### Table of distance to the site's neighbours and change in volume per atom: point defects in crystals that contain tungsten

The table gives distance to the site's neighbours and change in volume per atom for 9 point defects in crystals that contain tungsten, calculated with MACE-MPA-0 in MACE.

| crystal | crystal structure | defect | mean distance to neighbours (Å) | change in volume (%) |
|---|---|---|---|---|
| WMoB4 | R3m | 25% C | 1.6610 | −4.721 |
| W3MoO12 | P4mm | V-doped, cell of 32 atoms | 1.8604 | −0.906 |
| Zr3W3C5 | Cm | 11.1% Hf | 2.2654 | −0.271 |
| VWN2 | P-6m2 | 16.7% Co | 2.1933 | −0.261 |
| W5Mo3 | C2/m | 11.1% Re | 2.7431 | −0.118 |
| W | bcc | 3.12% Nb | 2.7655 | 0.450 |
| W7Mo | C2/m | Zr-doped, cell of 24 atoms | 2.7937 | 1.310 |
| Ti2WMoSi4 | Pmm2 | 6.25% Ge, +1.5% biaxial strain in the (001) plane | 2.8370 | 2.288 |
| W2MoC3 | P-6m2 | 16.7% P | 2.4858 | 5.357 |

Broadly, distance to the site's neighbours rises with change in volume per atom. The tendency fails for W2MoC3 with 16.7% P and W with 3.12% Nb: change in volume per atom 5.357 % against 0.450 %, distance to the site's neighbours 2.4858 Å against 2.7655 Å. The crystal with the larger change in volume per atom, W2MoC3 with 16.7% P, has the smaller distance to the site's neighbours. Distance to the site's neighbours ranges from 1.6610 Å for WMoB4 with 25% C to 2.8370 Å for Ti2WMoSi4 with 6.25% Ge.